Summary of linear thermal expansion coefficient at 300 K and isotopically pure lattice thermal conductivity at 300 K in crystals that contain aluminium

Here we give calculated linear thermal expansion coefficient at 300 K and isotopically pure lattice thermal conductivity at 300 K for 9 crystals that contain aluminium. All values come from PBEsol runs in Quantum ESPRESSO.

| crystal | linear thermal expansion at 300 K (×10⁻⁶/K) | lattice thermal conductivity at 300 K, single isotopes (W/(m K)) |
|---|---|---|
| AlInP2 (P3m1) | 3.4 | 36.47 |
| AlBP2 (P3m1) | 3.2 | 57.36 |
| ScAlN2 (P3m1) | 3.4 | 68.68 |
| AlN (P4_2/mnm) | 2.9 | 221.14 |
| AlN (zinc blende) | 3.1 | 277.47 |
| GaAlN2 (I-42d) | 3.3 | 101.57 |
| Al2GaN3 (I-4m2) | 3.3 | 124.26 |
| Al2GaN3 (P-3m1) | 8.1 | 20.37 |
| ScAlInN3 (P3m1) | 9.0 | 9.17 |

In this set, the linear thermal expansion coefficient at 300 K is largest for ScAlInN3 (9.0 ×10⁻⁶/K) and smallest for AlN (P4_2/mnm) (2.9 ×10⁻⁶/K). On the whole, entries whose isotopically pure lattice thermal conductivity at 300 K is higher show a smaller linear thermal expansion coefficient at 300 K. Compare GaAlN2 and AlBP2: GaAlN2 has the higher isotopically pure lattice thermal conductivity at 300 K, 101.57 W/(m K) against 57.36 W/(m K), yet its linear thermal expansion coefficient at 300 K of 3.3 ×10⁻⁶/K is larger than the 3.2 ×10⁻⁶/K found for AlBP2.